Films with (010) faces and their mean nearest-neighbour distance and work function

Calculations with r2SCAN, run in the unnamed code, provide the mean nearest-neighbour distance and work function of the 7 films with (010) faces listed below.

| crystal | crystal structure | film | mean nearest-neighbour distance (Å) | work function (eV) |
|---|---|---|---|---|
| GaCoCuAs(010) | Pmn2_1 | 11.5 Å | 2.36 | 4.580 |
| Sc2Pt3Si2(010) | Pbam | 13.0 Å | 2.53 | 3.648 |
| ZnCdO2(010) | Pmn2_1 | 18.3 Å | 1.99 | 5.525 |
| TaNbP2(010) | Pc | 9.4 Å | 2.47 | 3.775 |
| TiTaSi2(010) | – | 10 Å, Ta at the surface | 2.46 | 4.194 |
| NiPtSiGe(010) | P2_1/m | 3.6 Å | 2.27 | 4.676 |
| Al3Cu(010) | C2/m | 8.4 Å | 2.59 | 4.126 |

The extremes of the mean nearest-neighbour distance in this set are Al3Cu(010), at 2.59 Å, and ZnCdO2(010), at 1.99 Å, the former being the largest and the latter the smallest. As a rule, those crystals whose work function is larger have a mean nearest-neighbour distance that is smaller. An exception is Al3Cu(010) compared with Sc2Pt3Si2(010). Its work function is larger: 4.126 eV versus 3.648 eV. Its mean nearest-neighbour distance is larger: 2.59 Å versus 2.53 Å.